**Films with (11-20) faces that contain tellurium compared by minimum direct gap and ionisation energy**

These 6 films with (11-20) faces that contain tellurium are listed with their minimum direct gap and ionisation energy, which we calculated with optB86b-vdW in VASP. Before these calculations, the structures had been relaxed with PBEsol.

| crystal | crystal structure | film | minimum direct gap (eV) | ionisation energy (eV) |
|---|---|---|---|---|
| GeTe(11-20) | R3m | 22.9 Å | 0.4 | 4.76 |
| Ge2TeS(11-20) | R3m | 6.0 Å | 0.6 | 4.85 |
| CdPbTe2(11-20) | R-3m | 8.8 Å | 1.0 | 4.86 |
| Hg2Pb3Te5(11-20) | – | 11 Å, Hg at the surface | 0.6 | 4.97 |
| LiGaTe2(11-20) | R3m | 8.7 Å | 1.0 | 5.38 |
| HgCdTe2(11-20) | P3m1 | 4.6 Å | 1.8 | 5.44 |

On the whole, the crystals with a larger minimum direct gap are also the ones with a higher ionisation energy. Take CdPbTe2(11-20) and Hg2Pb3Te5(11-20): the minimum direct gap is larger for CdPbTe2(11-20) (1.0 eV against 0.6 eV), but the ionisation energy is lower (4.86 eV against 4.97 eV). The ionisation energy spans from GeTe(11-20), at 4.76 eV, to HgCdTe2(11-20), at 5.44 eV.